The following table gives shear modulus, lattice parameter a and transverse speed of sound for 6 crystals of space group P-31m that contain nickel. The values were obtained from PET-OMat-S calculations performed with UPET 0.3.1.

| crystal | shear modulus (GPa) | a (Å) | transverse speed of sound (km/s) |
|---|---|---|---|
| SrNi2O6 | 34 | 4.8725 | 2.79 |
| Al6CoNi2 | 44 | 4.8516 | 3.10 |
| Al6Co2Ni | 48 | 4.8388 | 3.23 |
| Ni2Cu7 | 61 | 4.3865 | 2.60 |
| NiAs2O6 | 77 | 4.8453 | 3.75 |
| FeCo8Ni3 | 93 | 4.3144 | 3.22 |

- Crystals with a larger lattice parameter a tend to have a lower shear modulus.
- NiAs2O6 and Al6Co2Ni run against this tendency. The lattice parameter a of NiAs2O6 is larger (4.8453 Å against 4.8388 Å), yet its shear modulus is higher (77 GPa against 48 GPa).
- Al6Co2Ni (lattice parameter a 4.8388 Å, shear modulus 48 GPa) and NiAs2O6 (lattice parameter a 4.8453 Å, shear modulus 77 GPa) are nearly matched in the first property and distinct in the second.
- The lattice parameter a ranges from 4.3144 Å for FeCo8Ni3 to 4.8725 Å for SrNi2O6.